# Calculated change in volume per atom and substitution energy of manganese-doped crystals

The 6 manganese-doped crystals in the table below were calculated with rev-vdW-DF2 in VASP, and for each we give the change in volume per atom and substitution energy.

| crystal | crystal structure | defect | change in volume (%) | substitution energy (eV) |
|---|---|---|---|---|
| CrAlCl2O2 | Pmm2 | Mn-doped, cell of 24 atoms | 0.39 | 0.770 |
| InSe | P6_3/mmc | Mn-doped, cell of 32 atoms | -1.11 | 1.160 |
| LiHO | P4/nmm | Mn-doped, cell of 48 atoms | 2.92 | 4.044 |
| GeSb2Te2Se2 | R3m | Mn-doped, cell of 28 atoms | -2.65 | -0.016 |
| FeClO | P2/c | Mn-doped, cell of 36 atoms | -0.14 | -1.093 |
| TiCl3 | P6_3/mcm | Mn-doped, cell of 24 atoms | 1.58 | 2.142 |

The change in volume per atom ranges from -2.65 % for Mn-doped GeSb2Te2Se2 to 2.92 % for Mn-doped LiHO. Broadly, where the change in volume per atom is larger, the substitution energy is higher too. One exception is given by Mn-doped CrAlCl2O2 and Mn-doped InSe: the change in volume per atom is larger for Mn-doped CrAlCl2O2 (0.39 %) than for Mn-doped InSe (-1.11 %), while the substitution energy is lower for Mn-doped CrAlCl2O2 (0.770 eV) than for Mn-doped InSe (1.160 eV). Splitting the table, we find a mean change in volume per atom of 1.06 % for the 3 crystals that contain oxygen and of -0.73 % for all others.